## Table of shear modulus and elastic constant C13 for crystals that contain lead

Below are the shear modulus and elastic constant C13 of 14 crystals that contain lead. The values come from PET-OMat-S calculations done in UPET 0.3.1, not from measurement.

| crystal | structure | shear modulus (GPa) | C13 (GPa) |
|---|---|---|---|
| Ru4Ge3Pb | R3 | 56.02 | 110.0 |
| Si2PbC3 | I-4m2 | 108.25 | 104.6 |
| Cr4AlPbC2 | P-6m2 | 45.15 | 84.2 |
| PdPb | NiAs type | 16.61 | 63.6 |
| Si4Ge5Pb2C | P3m1 | 9.85 | 55.1 |
| GePb3C2 | I-4m2 | 26.42 | 45.9 |
| LiAgPbN2 | P-4m2 | 15.43 | 40.4 |
| Mg2Pb3Se2S3 | R3m | 27.41 | 38.9 |
| MnPb2TeSe2 | P3m1 | 18.98 | 34.4 |
| Ca2Pb3Sb3 | P-4m2 | 6.25 | 31.5 |
| Si2SnPb5 | P3m1 | 10.07 | 26.4 |
| Si3GePb2 | P-6m2 | 20.64 | 25.0 |
| Mg10ZnPb | P-62m | 11.92 | 23.7 |
| LaTiPb4 | P6/mmm | 8.41 | 20.0 |

The elastic constant C13 ranges from 20.0 GPa for LaTiPb4 to 110.0 GPa for Ru4Ge3Pb. As a rule, the elastic constant C13 tends to be higher where the shear modulus is higher.

Against the tendency, the elastic constant C13 of Si3GePb2 is lower than that of Si4Ge5Pb2C (25.0 GPa against 55.1 GPa), even though Si3GePb2 has the higher shear modulus (20.64 GPa against 9.85 GPa). The mean elastic constant C13 is 72.5 GPa among the 4 crystals that contain carbon and 41.4 GPa among all others.